Crystals that contain rhodium: density, formation energy and volume per atom

Below are 6 crystals that contain rhodium with their density, formation energy and volume per atom. All values are calculated: r2SCAN+D3(BJ), run in the unnamed plane-wave code.

```
crystal	structure	density (g/cm³)	formation energy (eV/atom)	volume per atom (Å³)
NbCuRhRu	P4mm	10.7	-0.2521	14.02
Cu2AgRh	Heusler	10.6	0.1262	13.17
NbGaRhRu	P4mm	10.5	-0.5130	14.46
Rh2O3	R-3c	8.0	-0.8907	10.50
RhRu11	Amm2	12.6	-0.0064	13.36
NbAlRhRu	P4mm	9.4	-0.6906	14.35
```

Of all entries, RhRu11 has the highest density (12.6 g/cm³) and Rh2O3 the lowest (8.0 g/cm³). Crystals with a higher formation energy mostly have a higher density too. Cu2AgRh and NbCuRhRu go against this. Cu2AgRh has the higher formation energy (0.1262 eV/atom against -0.2521 eV/atom), yet its density is lower: 10.6 g/cm³ against 10.7 g/cm³.